**Computed Debye temperature, elastic constant C13 and maximum zone-centre phonon frequency without LO shift for a set of crystals that contain indium**

For 14 crystals that contain indium, the Debye temperature, elastic constant C13 and maximum zone-centre phonon frequency without LO shift were calculated with PBEsol using VASP, and the results are gathered in the following table.

| crystal | elastic Debye temperature (K) | C13 (GPa) | max. phonon at Γ, no LO shift (cm⁻¹) |
|---|---|---|---|
| MgGaInSe4 (R3m) | 204.84 | 30.02 | 320 |
| MgGaIn2 (I-4m2) | 151.35 | 41.29 | 181 |
| InAgAu2 (I-4m2) | 175.74 | 111.19 | 146 |
| Sc4InN5 (I4/mmm) | 761.76 | 116.55 | 630 |
| InCuTe2 (I-42d) | 199.45 | 41.99 | 180 |
| AlIn4As2P3 (R3m) | 290.58 | 36.84 | 424 |
| MnInBr3 (R3m) | 175.03 | 18.90 | 164 |
| Sc2AlInN4 (R3m) | 737.56 | 99.83 | 673 |
| Ta3In (P4/mmm) | 292.63 | 126.84 | 184 |
| In4SbAs2P (R3m) | 228.26 | 31.28 | 301 |
| In3CuP2Te2 (P-4m2) | 236.27 | 46.75 | 304 |
| In4SbAs2P (P-42m) | 231.00 | 42.80 | 284 |
| InB2PN2 (I-4m2) | 722.80 | 127.95 | 863 |
| Al3In2As5 (R3m) | 307.00 | 35.73 | 370 |

Looking across the table, the Debye temperature is mostly higher where the maximum zone-centre phonon frequency without LO shift is higher, even if this does not hold for every pair of crystals. The comparison between MgGaInSe4 and Ta3In does not fit this picture. The maximum zone-centre phonon frequency without LO shift of MgGaInSe4 is 320 cm⁻¹, higher than the 184 cm⁻¹ of Ta3In, but the Debye temperature of MgGaInSe4 is lower, at 204.84 K compared with 292.63 K.

A further exception is found for MgGaIn2 and InAgAu2. Of the two, MgGaIn2 has the higher maximum zone-centre phonon frequency without LO shift (181 cm⁻¹ against 146 cm⁻¹), yet its Debye temperature of 151.35 K is lower than the 175.74 K of InAgAu2. The 3 crystals that contain nitrogen have a mean maximum zone-centre phonon frequency without LO shift of 722 cm⁻¹, while the remaining ones have a mean of 260 cm⁻¹. Of all the crystals listed, InB2PN2 shows the highest maximum zone-centre phonon frequency without LO shift (863 cm⁻¹), while the lowest maximum zone-centre phonon frequency without LO shift belongs to InAgAu2 (146 cm⁻¹).